Crystals that contain oxygen, calculated minimum optical phonon frequency, band gap, maximum zone-centre phonon frequency without LO shift and mean nearest-neighbour distance

This table holds calculated minimum optical phonon frequency, band gap, maximum zone-centre phonon frequency without LO shift and mean nearest-neighbour distance of 11 crystals that contain oxygen. Method: PBEsol, program: SIESTA 5.4.2.

```
crystal,structure,min. optical phonon at Γ (cm⁻¹),band gap (eV),"max. phonon at Γ, no LO shift (cm⁻¹)",mean nearest-neighbour distance (Å)
Ca3SnO,Pm-3m,117.02,0.00,301.48,2.5882
KNaNbBiO6,Pmmm,-206.80,0.00,745.95,2.1719
Ga2InCuO4,P-6m2,43.65,0.00,719.91,1.9796
Bi2SCl2O,P-4m2,-67.35,1.02,360.53,2.7847
MgZnO2,P-6m2,191.67,1.25,517.31,2.0167
ZnGa4CdO8,F-43m,122.22,1.94,737.44,2.0126
Na2TaNbO6,R-3,-93.58,2.19,927.39,2.0642
LaAlPbO4,I4mm,74.81,2.38,662.71,2.1001
NaO3F,P2_13,71.03,2.54,1050.31,1.7813
Li2TaSbO6,R3,178.05,2.70,824.39,1.9711
Li3PO4,I-42m,221.52,5.81,971.98,1.7172
```

A similar mean nearest-neighbour distance need not mean a similar band gap. Ga2InCuO4 has 1.9796 Å and 0.00 eV, Li2TaSbO6 has 1.9711 Å and 2.70 eV. Crystals with a larger mean nearest-neighbour distance mostly have a smaller band gap. LaAlPbO4 does not fit this trend. Its mean nearest-neighbour distance is larger than that of Ga2InCuO4 (2.1001 Å against 1.9796 Å), yet its band gap is larger (2.38 eV against 0.00 eV).

Band gaps from PBEsol are usually smaller than measured ones. Imaginary phonon frequencies appear in the table with a minus sign. Their presence means the structure cannot be stable in this form. Some of these crystals exist only on paper. Calculations like these do not tell whether all of them can be made.